## Mean nearest-neighbour distance, shear modulus and bulk modulus of crystals of two elements

The table below lists the mean nearest-neighbour distance, shear modulus and bulk modulus of 11 crystals of two elements. All values were calculated with PBE+D4 in CP2K.

| crystal | mean nearest-neighbour distance (Å) | shear modulus (GPa) | bulk modulus (GPa) |
|---|---|---|---|
| SiC (wurtzite) | 1.878 | 194.63 | 220.2 |
| SiC (R-3m) | 1.755 | 170.81 | 198.3 |
| Cu2S (antifluorite) | 2.383 | 19.61 | 112.1 |
| GaP (rock salt) | 2.549 | 38.26 | 98.5 |
| Li2O (antifluorite) | 1.990 | 71.57 | 82.1 |
| LaSb (rock salt) | 3.242 | 32.11 | 57.2 |
| CuCl (wurtzite) | 2.301 | 9.96 | 52.1 |
| CuI (wurtzite) | 2.617 | 14.68 | 44.2 |
| Li2S (antifluorite) | 2.441 | 35.24 | 43.7 |
| MgCl2 (CdI2 type) | 2.536 | 14.67 | 24.7 |
| BaSr (CsCl type) | 4.268 | 4.09 | 9.4 |

The bulk modulus and the shear modulus tended to rise together: where the bulk modulus was higher, the shear modulus was usually higher as well. A comparison of Cu2S and Li2O gave a contrary result: Cu2S had a higher bulk modulus (112.1 GPa, against 82.1 GPa for Li2O), but its shear modulus was lower (19.61 GPa, against 71.57 GPa). The bulk modulus was highest for SiC (wurtzite), at 220.2 GPa, and lowest for BaSr, at 9.4 GPa.